The minimum direct gap, electron affinity and ionisation energy shown here for 9 single layers come from SCAN calculations run in VASP.

| crystal | minimum direct gap (eV) | electron affinity (eV) | ionisation energy (eV) |
|---|---|---|---|
| GeSb2Te4 | 0.81 | 4.27 | 5.011 |
| HfPtSe4 | 1.08 | 4.87 | 5.474 |
| PtTe2 | 1.29 | 3.98 | 4.766 |
| Sc2Te2Se | 1.44 | 4.60 | 5.657 |
| Bi2S3 | 1.69 | 5.30 | 6.641 |
| PtSe2 | 1.91 | 4.22 | 5.911 |
| PtS2 | 2.34 | 4.45 | 6.655 |
| PbCl2 | 4.00 | 4.24 | 7.621 |
| BN | 5.30 | 0.83 | 6.048 |

The largest minimum direct gap in the table belongs to BN (5.30 eV), the smallest to GeSb2Te4 (0.81 eV). The table shows a tendency for a higher ionisation energy to go along with a larger minimum direct gap. Not every pair follows this. For PtS2, the ionisation energy is higher than for BN (6.655 eV against 6.048 eV), but the minimum direct gap is smaller (2.34 eV against 5.30 eV).